## Computed density of states near the Fermi level, surface energy and mean nearest-neighbour distance across films that contain palladium

The table below lists the density of states near the Fermi level, surface energy and mean nearest-neighbour distance of 8 films that contain palladium, all calculated with r2SCAN in VASP.

```
crystal        crystal structure    film  DOS within 0.2 eV of the Fermi level (states/eV per atom)  surface energy (J/m²)  mean nearest-neighbour distance (Å)
Lu2InPd2(100)             P4/mbm  11.4 Å                                                        0.5                   1.41                                2.821
Pd8Mo(110)                I4/mmm  17.4 Å                                                        0.8                   1.58                                2.692
LiPd2Sn(110)             Heusler   4.4 Å                                                        0.4                   0.93                                2.680
PdSn(010)                   Pnma   7.9 Å                                                        0.4                   1.11                                2.654
TiPdGe(10-10)              P-62m  18.9 Å                                                        0.4                   1.70                                2.551
PdSe2(001)                  Pa-3   9.3 Å                                                        0.4                   0.26                                2.452
PdIrGe(100)               P4/nmm   7.7 Å                                                        0.5                   1.52                                2.447
Pd4S(100)                P-42_1c   7.7 Å                                                        0.6                   1.36                                2.285
```

At the upper end of the mean nearest-neighbour distance range is Lu2InPd2(100), with 2.821 Å. At the lower end is Pd4S(100), with 2.285 Å. In this table, surface energy and mean nearest-neighbour distance do not appear to be related in any clear way.